This update covers 9 crystals of space group Pmm2 that contain tungsten, with the transverse speed of sound, Fermi velocity and phonon-limited resistivity at 300 K of each calculated with PBEsol in the unnamed code.

```
crystal  transverse speed of sound (km/s)  mean Fermi velocity (×10⁵ m/s)  resistivity from phonons at 300 K (μΩ cm)
AgIrWMo                               2.8                            3.92                                         28
PtIrW2                                3.1                            5.53                                         12
PtIrWMo                               3.2                            5.30                                         12
AgIrW2                                2.7                            3.94                                         29
WMoSiGe                               3.2                            4.12                                         18
VWC2                                  4.3                            2.99                                         28
VWSiC                                 3.3                            2.78                                         84
PtRuW2                                3.0                            4.32                                         21
AgPtW2                                2.4                            4.04                                         21
```

We see no clear relation between the Fermi velocity and the transverse speed of sound in this table. Of the crystals in the table, VWC2 has the highest transverse speed of sound, at 4.3 km/s, and AgPtW2 the lowest, at 2.4 km/s.